Crystals with the cubic Laves structure: transverse speed of sound and lattice parameter a

Here we look at 10 crystals with the cubic Laves structure. Their transverse speed of sound and lattice parameter a were calculated with PET-OMAD-S in UPET 0.3.1 and are given in the table.

| crystal | transverse speed of sound (km/s) | a (Å) |
|---|---|---|
| CaAl2 | 3.8 | 7.9451 |
| YAl2 | 3.7 | 7.7997 |
| HfNi2 | 2.6 | 6.8410 |
| LaAl2 | 2.5 | 8.0271 |
| NbW2 | 2.4 | 7.4320 |
| LuNi2 | 2.2 | 6.9819 |
| Cu2Pt | 2.1 | 6.6774 |
| NaAg2 | 1.9 | 7.8502 |
| BaPt2 | 1.8 | 7.9092 |
| NaSb2 | 1.5 | 8.8822 |

The largest lattice parameter a belongs to NaSb2 (8.8822 Å). The smallest lattice parameter a belongs to Cu2Pt (6.6774 Å). Sorting by lattice parameter a leaves the transverse speed of sound without a clear pattern. CaAl2 and BaPt2 have nearly the same lattice parameter a (7.9451 Å and 7.9092 Å) but clearly different transverse speeds of sound: 3.8 km/s and 1.8 km/s.